This screening covers 7 films that contain germanium. For each crystal, the work function and density of states near the Fermi level were computed at the PBEsol level using GPAW with local orbitals. The crystal structures were relaxed beforehand with r2SCAN.

| crystal | crystal structure | film | work function (eV) | DOS within 0.2 eV of the Fermi level (states/eV per atom) |
|---|---|---|---|---|
| Si2GeSnC2(11-20) | P3m1 | 5.2 Å | 4.7 | 0.31 |
| W2MoSi4Ge2(010) | C2/m | 9.1 Å | 4.5 | 0.49 |
| WMoSi3Ge(010) | Amm2 | 4.6 Å | 4.5 | 0.62 |
| TiPtGe2(010) | Pmc2_1 | 19.3 Å | 4.9 | 0.63 |
| TiGe2(010) | Fddd | 4.3 Å | 4.7 | 0.73 |
| WGe2(100) | I4/mmm | 6.6 Å | 4.9 | 0.75 |
| MoSiGe(010) | Fdd2 | 4.4 Å | 4.5 | 0.80 |

Work function and density of states near the Fermi level show no clear relation in this table.